This table covers 8 films that contain chromium. Their maximum atomic spin moment and surface energy were calculated in CP2K at the PBE level.

| crystal | crystal structure | film | max. spin moment of an atom (μB) | surface energy (J/m²) |
|---|---|---|---|---|
| CrSb(11-20) | NiAs type | 8.0 Å | 4.0 | 1.0 |
| CrSb2(101) | I4/mcm | 4.3 Å | 4.2 | 0.3 |
| CrGeTe2(001) | Pnnm | 6.1 Å | 4.4 | 0.5 |
| CrTe(10-10) | NiAs type | 3.6 Å | 4.4 | 0.4 |
| TiCrO4(010) | Cmmm | 6.5 Å | 2.2 | 0.4 |
| CrAuS2(11-20) | R-3m | 3.6 Å | 3.3 | 0.5 |
| Zn2CrTe3(010) | Imm2 | 6.6 Å | 4.2 | 0.3 |
| CrCuS2(11-20) | R3m | 3.5 Å | 3.4 | 0.4 |

No clear link between maximum atomic spin moment and surface energy appears in these data. Taken as a group, the 3 crystals that contain tellurium have a mean maximum atomic spin moment of 4.3 μB, while the others have one of 3.4 μB.